# Table of densities of states near the Fermi level for crystals of four elements

Here the calculated densities of states near the Fermi level are shown for 8 crystals of four elements. The values come from LDA calculations carried out in VASP. Before these calculations, the structures had been relaxed with a different method, PBE. No calculation is involved in the mean atomic mass, which is obtained from the formula. Not every crystal considered here is necessarily one that can be made, and calculations like these do not settle the question. Some exist only on paper.

```
crystal              DOS within 0.2 eV of the Fermi level (states/eV per atom)  mean atomic mass (u)
TiNi3Ir3W (Pmm2)                                                         0.585                 123.1
Zr2V3C2N3 (I4mm)                                                         0.697                  40.1
Cs2Mn3SeN2 (P6/mmm)                                                      0.600                  67.2
Y4MgScOs2 (R-3m)                                                         0.952                 100.7
Ga2Sb3AsP4 (R3m)                                                         0.185                  70.4
HfSiSnC (P3m1)                                                           0.434                  84.3
HfTi2CN2 (I4/mmm)                                                        0.383                  52.4
HfTi2VN4 (P2/m)                                                          0.529                  47.6
```

There is no clear connection here between the mean atomic mass and the density of states near the Fermi level. Looking at the density of states near the Fermi level column, Y4MgScOs2 comes out on top with 0.952 states/eV per atom and Ga2Sb3AsP4 at the bottom with 0.185 states/eV per atom.